We calculated the density of states near the Fermi level, defect formation energy and maximum shift of a host atom of 6 nitrogen interstitials with r2SCAN in the unnamed plane-wave code and list the results below.

\begin{tabular}{lrrrrr}
\hline
crystal & crystal structure & defect & DOS within 0.4 eV of the Fermi level (states/eV per atom) & defect formation energy (eV) & max. shift of a host atom (Å) \\
\hline
Ir & fcc & N interstitial, cell of 28 atoms & 0.9 & 3.5 & 0.2 \\
ThGa & Pnma & N interstitial, cell of 33 atoms & 0.8 & -2.4 & 0.2 \\
Y3Pd4 & R-3 & N interstitial, cell of 29 atoms & 0.4 & -0.7 & 0.2 \\
NbMo2CN2 & P3m1 & N interstitial, cell of 25 atoms & 0.3 & 3.6 & 0.5 \\
Zr3HfCN3 & Amm2 & N interstitial, cell of 33 atoms & 0.3 & 2.6 & 0.2 \\
Ag5Pb2O6 & P-31m & N interstitial, cell of 27 atoms & 0.1 & 3.1 & 1.3 \\
\hline
\end{tabular}

Crystals with a higher density of states near the Fermi level tend to have a smaller maximum shift of a host atom. The N interstitial in Ir has the highest density of states near the Fermi level in the table, at 0.9 states/eV per atom, and the N interstitial in Ag5Pb2O6 the lowest, at 0.1 states/eV per atom. The defects carry no charge, and their energies assume exchange of atoms with the pure elements.